# Density and mean nearest-neighbour distance of crystals of four elements, calculated values

For 9 crystals of four elements, we calculated the density and mean nearest-neighbour distance with SevenNet-l3i5, using SevenNet 0.13.0. The results are given below. Mean atomic masses are obtained from the formula and are not results of the calculations.

```
crystal      structure  density (g/cm³)  mean nearest-neighbour distance (Å)  mean atomic mass (u)
MgZrRuSn         F-43m             7.23                               2.9241                 83.83
HfTiSbP          P-3m1             8.09                               2.5993                 94.77
TiAl2GaO6           R3             4.62                               1.9178                 26.75
ZnInNiSb          P3m1             7.51                               2.5927                 90.16
Ti2NbVO8          Immm             4.55                               1.9863                 30.63
CoPdSi2Ge2        R-3m             6.59                               2.3794                 61.13
MgCo6Si4Ge2       P3m1             6.54                               2.3641                 48.88
HfTiNbN3          I4mm             9.18                               2.1604                 60.21
Zr2HfCo6Si6       C2/m             7.23                               2.3680                 58.87
```

Values of the mean nearest-neighbour distance lie between 1.9178 Å, for TiAl2GaO6, and 2.9241 Å, for MgZrRuSn. Where the mean atomic mass is higher, the mean nearest-neighbour distance is usually larger too. HfTiSbP departs from this trend. Its mean atomic mass is higher than that of MgZrRuSn (94.77 u against 83.83 u), yet its mean nearest-neighbour distance is smaller (2.5993 Å against 2.9241 Å).

Some of these crystals exist only on paper, and calculations of this kind cannot show whether all of them can be made.